Here we look at 10 crystals that contain sodium. For each of them the table gives the shear modulus and elastic constant C44, calculated with MACE-MPA-0 in MACE 0.3.16.

| crystal | shear modulus (GPa) | C44 (GPa) |
|---|---|---|
| Na4MgAu (I422) | 7.1 | 7 |
| NaMg14Ta (P-6m2) | 18.1 | 17 |
| NaAgO (R3m) | 13.4 | 22 |
| K2NaCrF6 (Fm-3m) | 25.7 | 23 |
| NaInO (P4/mmm) | 37.9 | 32 |
| Na2ReMoO6 (R-3) | 42.9 | 32 |
| Na2LaNdO4 (I-4m2) | 42.1 | 46 |
| NaNb2FeO6 (P4/mmm) | 77.3 | 50 |
| NaHf2BiO6 (R3) | 68.6 | 70 |
| NaLi3Nb2Sb2O12 (R3) | 85.3 | 97 |

If we compare the shear modulus with the elastic constant C44, we see a general tendency for a higher shear modulus to come with a higher elastic constant C44. The tendency is not without exceptions. Compare NaMg14Ta with NaAgO: the shear modulus of NaMg14Ta, 18.1 GPa, is higher than the 13.4 GPa of NaAgO, and yet the elastic constant C44 of NaMg14Ta, 17 GPa, is lower than that of NaAgO, 22 GPa.